The table below lists the change in volume per atom and distance to the site's neighbours I have calculated so far for 9 antimony-doped crystals, using CHGNet 0.3.0 in the chgnet package.

| crystal | crystal structure | defect | change in volume (%) | mean distance to neighbours (Å) |
|---|---|---|---|---|
| K2Te | Immm | Sb-doped, +1% biaxial strain in the (110) plane, cell of 24 atoms | 0.8 | 3.7103 |
| Cd4SeS3 | P-43m | Sb-doped, cell of 32 atoms | 2.0 | 2.7923 |
| MgTe | wurtzite | Sb-doped, cell of 36 atoms | -0.1 | 2.7365 |
| ZnS | P6_3mc | Sb-doped, cell of 32 atoms | 2.8 | 2.7053 |
| CdHg2S3 | P3m1 | Sb-doped, cell of 24 atoms | 1.1 | 2.6837 |
| Si11Sn | P-4m2 | Sb-doped, cell of 48 atoms | 0.2 | 2.6504 |
| Si9Sn | I-4m2 | Sb-doped, cell of 50 atoms | 0.3 | 2.6484 |
| TiFe2Sn | Heusler | Sb-doped, cell of 32 atoms | 0.0 | 2.6026 |
| TiO2 | Imma | Sb-doped, +3% biaxial strain in the (100) plane, cell of 30 atoms | 1.3 | 2.0111 |

Knowing the change in volume per atom of a crystal here tells me little about its distance to the site's neighbours. The distance to the site's neighbours ranges from 2.0111 Å for Sb-doped TiO2 to 3.7103 Å for Sb-doped K2Te.